The table below collects the heat capacity at 300 K and Poisson's ratio of 15 crystals that contain aluminium, all of which were calculated at the PET-OMAD-S level with UPET.

| crystal | isobaric heat capacity at 300 K (J/(K·mol of atoms)) | Poisson's ratio |
|---|---|---|
| AlPO4 (I-4) | 15.6 | 0.080 |
| GaAlN2 (I-42d) | 16.7 | 0.261 |
| ScAlO3 (R3c) | 17.9 | 0.272 |
| AlIn2N3 (P3m1) | 18.6 | 0.320 |
| BaSr2Al3Si3H3 (R3) | 18.7 | 0.201 |
| ScAlIn2N4 (R-3m) | 20.2 | 0.270 |
| Al2GaP3 (I-4m2) | 21.2 | 0.274 |
| AlInP2 (P3m1) | 21.8 | 0.296 |
| AlIn3P4 (P-43m) | 22.2 | 0.299 |
| Al3Rh2Ru (P-3m1) | 22.5 | 0.260 |
| TiAlNi2 (Heusler) | 23.4 | 0.325 |
| AlGaInSb3 (Imm2) | 23.7 | 0.279 |
| ScAlPd2 (Heusler) | 24.2 | 0.380 |
| Al3Ag (R-3m) | 24.2 | 0.321 |
| AlAg (P-3m1) | 25.0 | 0.408 |

On the whole, the heat capacity at 300 K and the Poisson's ratio rise together: where the heat capacity at 300 K is higher, the Poisson's ratio is usually higher too. One departure from the trend concerns Al3Rh2Ru and AlIn2N3. Although the heat capacity at 300 K of Al3Rh2Ru is higher, at 22.5 J/(K·mol of atoms) compared with 18.6 J/(K·mol of atoms), its Poisson's ratio is lower, 0.260 against 0.320. AlPO4 has the lowest Poisson's ratio in the table, 0.080, whereas that of AlAg, 0.408, is the highest.